A comparison of crystals that contain lanthanum by Young's modulus, formation energy, mean nearest-neighbour distance and bulk modulus

My calculations with MACE-MPA-0 in MACE 0.3.16 gave the Young's modulus, formation energy, mean nearest-neighbour distance and bulk modulus of the 7 crystals that contain lanthanum shown in the table.

```
crystal            Young's modulus (GPa)  formation energy (eV/atom)  mean nearest-neighbour distance (Å)  bulk modulus (GPa)
AcLa7 (Fm-3m)                       39.9                       0.005                                 3.77               22.80
LaLuBiSb (R3m)                      75.1                      −1.026                                 3.14               52.42
La2Al2GaAs (Imm2)                  102.0                      −0.750                                 2.74               68.90
La2Al6AuPt (Cm)                    117.6                      −0.772                                 2.64               87.01
Sr3LaSi8 (C222)                     84.2                      −0.432                                 2.62               63.45
KLaRu2O6 (P4/mmm)                  153.8                      −1.842                                 2.14              172.68
LaYGe2O7 (C2)                       83.6                      −2.762                                 1.87              104.92
```

- At the top of the range for Young's modulus is KLaRu2O6 with 153.8 GPa, and at the bottom is AcLa7 with 39.9 GPa.
- As far as I can see, the Young's modulus tends to be higher where the bulk modulus is higher, with some exceptions.
- I noticed at least one case that does not fit. With 104.92 GPa, the bulk modulus of LaYGe2O7 is higher than the 68.90 GPa of La2Al2GaAs, but the Young's modulus of LaYGe2O7 is lower, at 83.6 GPa against 102.0 GPa.